### Computed Fermi velocity and density of states near the Fermi level for a set of crystals of the CdI2 type

The table lists the Fermi velocity and density of states near the Fermi level of 9 crystals of the CdI2 type, which I calculated with LDA in GPAW. The mean atomic mass requires no calculation beyond the formula itself.

| crystal | mean Fermi velocity (×10⁵ m/s) | mean atomic mass (u) | DOS within 0.2 eV of the Fermi level (states/eV per atom) |
|---|---|---|---|
| Hg2H | 11.49 | 134.06 | 0.2 |
| Ni2Pd | 2.60 | 74.60 | 1.7 |
| MnCo2 | 2.98 | 57.60 | 1.5 |
| NiTe2 | 6.31 | 104.63 | 0.5 |
| WMo2 | 7.69 | 125.25 | 0.6 |
| VS2 | 3.58 | 38.35 | 0.7 |
| PtBi2 | 8.93 | 204.35 | 0.6 |
| BaGe2 | 4.38 | 94.20 | 0.2 |
| Co2Pd | 3.81 | 74.76 | 0.9 |

In general, where the mean atomic mass is higher, the Fermi velocity tends to be higher too. An exception to this tendency: Ni2Pd has a mean atomic mass of 74.60 u, above the 38.35 u of VS2, but its Fermi velocity (2.60 ×10⁵ m/s) is lower than that of VS2 (3.58 ×10⁵ m/s). The Fermi velocity ranges from 2.60 ×10⁵ m/s for Ni2Pd to 11.49 ×10⁵ m/s for Hg2H.